For this part of the work we calculated the density and mean nearest-neighbour distance of 11 crystals that contain nitrogen, using MACE-MPA-0+D3(BJ) as implemented in MACE, and the results are collected in the table below.

```
crystal       structure  density (g/cm³)  mean nearest-neighbour distance (Å)
LiH2N              Pccn            1.281                                1.293
AlBN2             P-4m2            3.426                                1.687
SiGeN2O              Cc            3.734                                1.702
SiGeSnN4         P2_1/m            4.988                                1.807
ScNbN2O            Cmmm            3.701                                1.954
Ga4InN5            R-3m            7.631                                2.141
Sc2AlGaIn2N6         Pm            6.355                                2.157
Sc4AlGaN6          C2/m            4.789                                2.159
Sc3InN4            Cmmm            5.537                                2.231
ZrHfN2Cl2           R3m            5.891                                2.336
Ba2CaSbN         P4/mmm            5.098                                2.811
```

- Of all the entries, Ba2CaSbN shows the largest mean nearest-neighbour distance, namely 2.811 Å, and LiH2N the smallest, namely 1.293 Å.
- In most cases, the crystals whose mean nearest-neighbour distance is larger are also those whose density is higher.
- The comparison between Ba2CaSbN and Ga4InN5 runs the other way. Although the mean nearest-neighbour distance of Ba2CaSbN is larger, at 2.811 Å against 2.141 Å, its density is lower, at 5.098 g/cm³ against 7.631 g/cm³.
- Although the mean nearest-neighbour distance of Ga4InN5 (2.141 Å) is very close to that of Sc4AlGaN6 (2.159 Å), the two differ clearly in density, with 7.631 g/cm³ against 4.789 g/cm³.